Poisson's ratio, elastic constant C13, formation energy and Debye temperature for a set of crystals that contain tellurium

The table lists the Poisson's ratio, elastic constant C13, formation energy and Debye temperature of 6 crystals that contain tellurium. All values were calculated with PW91 in SIESTA.

```
crystal          Poisson's ratio  C13 (GPa)  formation energy (eV/atom)  elastic Debye temperature (K)
Cd3TeSeS (P3m1)            0.371         33                       -0.55                            170
Mg3TeSeS (P3m1)            0.335         28                       -1.20                            249
NaBiTe2 (R-3m)             0.271         23                       -0.58                            172
TlBiTe2 (R-3m)             0.258         22                       -0.33                            151
KBiTe2 (R-3m)              0.280         20                       -0.68                            162
LiBiTe2 (R-3m)             0.244         20                       -0.56                            184
```

- Where the elastic constant C13 is higher, the Poisson's ratio is mostly higher too.
- Compare TlBiTe2 with KBiTe2. The elastic constant C13 of TlBiTe2 is higher, at 22 GPa versus 20 GPa. Its Poisson's ratio, at 0.258 versus 0.280, is lower all the same.
- In the series LiBiTe2 0.244, NaBiTe2 0.271, KBiTe2 0.280, one element moves down its group of the periodic table. The Poisson's ratio rises at each step.
- The Poisson's ratio is highest for Cd3TeSeS, with 0.371. It is lowest for LiBiTe2, with 0.244.